Table of effective electron mass, minimum direct gap and volume per atom for crystals that contain scandium

Listed below are 14 crystals that contain scandium and their effective electron mass, minimum direct gap and volume per atom, each computed in VASP with PBE.

| crystal | structure | electron mass (mₑ) | minimum direct gap (eV) | volume per atom (Å³) |
|---|---|---|---|---|
| Sc2GaIn3N6 | Cm | 0.11 | 0.8 | 12.1 |
| ScGa6InN8 | R-3m | 0.25 | 0.9 | 10.4 |
| Y2ScAlN4 | R-3m | 0.27 | 1.3 | 12.4 |
| Y2ScAl2N5 | C2/m | 0.33 | 1.5 | 12.1 |
| Sc3AlGaN5 | R3m | 0.40 | 1.6 | 10.6 |
| Y2ScBN4 | Cm | 0.47 | 1.7 | 17.4 |
| LaScO3 | Pmm2 | 0.67 | 1.8 | 15.2 |
| CsScTeSe | Fmmm | 0.89 | 1.8 | 38.8 |
| Sc2GaH9 | P-3m1 | 1.19 | 2.3 | 13.2 |
| Sc2CdS4 | I-4 | 0.81 | 2.6 | 27.6 |
| CaSc2HfO6 | R32 | 0.54 | 2.9 | 12.6 |
| ScInBi2O6 | R3 | 0.78 | 3.2 | 14.6 |
| RbScO2 | P6_3/mmc | 0.70 | 3.9 | 15.0 |
| ScAlO3 | Cc | 0.63 | 4.2 | 14.8 |

In general, the effective electron mass is larger where the volume per atom is larger. This does not hold for Y2ScBN4 compared with Sc2GaH9. With a larger volume per atom, 17.4 Å³ versus 13.2 Å³, Y2ScBN4 nonetheless has a smaller effective electron mass, 0.47 mₑ versus 1.19 mₑ. Of the crystals listed, CsScTeSe has the largest volume per atom, 38.8 Å³, and ScGa6InN8 has the smallest volume per atom, 10.4 Å³.